### Calculated band gap and effective electron mass for crystals that contain oxygen

This table holds the band gap and effective electron mass of 17 crystals that contain oxygen. The numbers come from PBEsol calculations run in Quantum ESPRESSO.

\begin{tabular}{lrrr}
\hline
crystal & structure & band gap (eV) & electron mass (mₑ) \\
\hline
TiZnO3 & I4/mcm & 1.554 & 0.30 \\
Na7LiO4 & P-43m & 2.146 & 0.34 \\
HfSiO4 & P-4m2 & 2.307 & 0.34 \\
ZrCdO3 & R3c & 2.571 & 0.41 \\
Ta2PbBi2O9 & I4/mmm & 1.911 & 0.46 \\
LiHf2BiO6 & I-42m & 2.288 & 0.46 \\
NaHO & P2\_1/m & 2.967 & 0.46 \\
HfZnO2F2 & R3m & 3.655 & 0.49 \\
ZnP2O6 & Cc & 4.881 & 0.52 \\
LiScAs2O7 & C2 & 3.689 & 0.58 \\
MgAg2C2O6 & R-3 & 1.313 & 0.60 \\
HfGeN2O & Cc & 3.422 & 0.62 \\
Si6GeCO16 & P-4 & 5.311 & 0.65 \\
Ba3ZrTi2O9 & Pmm2 & 2.163 & 0.71 \\
Li2ZrTeO6 & R3 & 2.848 & 0.80 \\
TiMoN2O2 & C2/m & 1.537 & 0.87 \\
Ti4SN4O & Cm & 1.806 & 1.01 \\
\hline
\end{tabular}

Ti4SN4O has the largest effective electron mass in the table, with 1.01 mₑ. TiZnO3 has the smallest effective electron mass, with 0.30 mₑ. We find no clear link between effective electron mass and band gap in this data. Take the 3 crystals that contain nitrogen. On average, their effective electron mass is 0.83 mₑ. The other crystals average 0.51 mₑ. PBEsol tends to give band gaps that are too small compared with measurements.